Data set of crystals of space group P-6m2 that contain phosphorus: elastic constant C44, maximum zone-centre phonon frequency without LO shift and minimum optical phonon frequency

Each row of the table is one of 8 crystals of space group P-6m2 that contain phosphorus, and the columns give its elastic constant C44, maximum zone-centre phonon frequency without LO shift and minimum optical phonon frequency. The numbers were calculated in MACE with MACE-MPA-0.

```
crystal,C44 (GPa),"max. phonon at Γ, no LO shift (cm⁻¹)",min. optical phonon at Γ (cm⁻¹)
La4P2S3,16,328,-30.03
BaPbP,15,150,-28.38
AlSb2P3,11,303,50.55
GaSb2P3,13,208,50.97
Sr2Au2AsP,28,176,53.27
InSb2P3,19,222,57.36
Hf4BiAsP2,114,343,65.22
W2P3,64,471,85.08
```

The minimum optical phonon frequency ranges from -30.03 cm⁻¹ for La4P2S3 to 85.08 cm⁻¹ for W2P3. As a rule, the minimum optical phonon frequency is higher where the elastic constant C44 is higher. This is a tendency, not a strict law.

La4P2S3 and AlSb2P3 are an example where the tendency fails: the elastic constant C44 of La4P2S3 is higher (16 GPa against 11 GPa), and still its minimum optical phonon frequency, -30.03 cm⁻¹, is lower than the 50.55 cm⁻¹ found for AlSb2P3. Moving one element down a group of the periodic table while keeping the rest fixed gives AlSb2P3 50.55 cm⁻¹, GaSb2P3 50.97 cm⁻¹, InSb2P3 57.36 cm⁻¹. The minimum optical phonon frequency grows at every step. Imaginary phonon frequencies are written as negative numbers in this table. Their presence means that the structure, in this form, is not stable.